Crystals that contain manganese: calculated maximum atomic spin moment and band gap on the k-point mesh

The maximum atomic spin moment and band gap on the k-point mesh reported here for 6 crystals that contain manganese are calculated values. I obtained them with r2SCAN, as implemented in VASP, and list them in the table. All calculations start from structures that I relaxed previously with PBE+U. Zero stands for any gap under 0.1 eV. Unlike the other columns, the mean atomic mass is not a result of the calculations but is fixed by the formula.

| crystal | max. spin moment of an atom (μB) | mean atomic mass (u) | gap on the k-point mesh (eV) |
|---|---|---|---|
| MnAg6O4 (P4_2/nmc) | 4.3 | 69.65 | 0.0 |
| LiMnSiO4 (P2_12_12_1) | 3.8 | 21.99 | 0.7 |
| La3MnNiO8 (Cmcm) | 1.8 | 50.64 | 0.8 |
| Mn2Co3NiO6 (C2/m) | 3.9 | 36.78 | 0.0 |
| LaMg3Mn4O12 (Im-3) | 3.1 | 31.18 | 0.0 |
| Mn3SnO8 (P6_3mc) | 2.9 | 34.29 | 1.8 |

In this set, the maximum atomic spin moment is largest for MnAg6O4 and smallest for La3MnNiO8, at 4.3 μB and 1.8 μB respectively. I observe a general tendency for the maximum atomic spin moment to be smaller in crystals whose band gap on the k-point mesh is larger, with some exceptions. An exception is LiMnSiO4: its band gap on the k-point mesh of 0.7 eV is larger than that of LaMg3Mn4O12 (0.0 eV), but its maximum atomic spin moment is larger, 3.8 μB compared with 3.1 μB.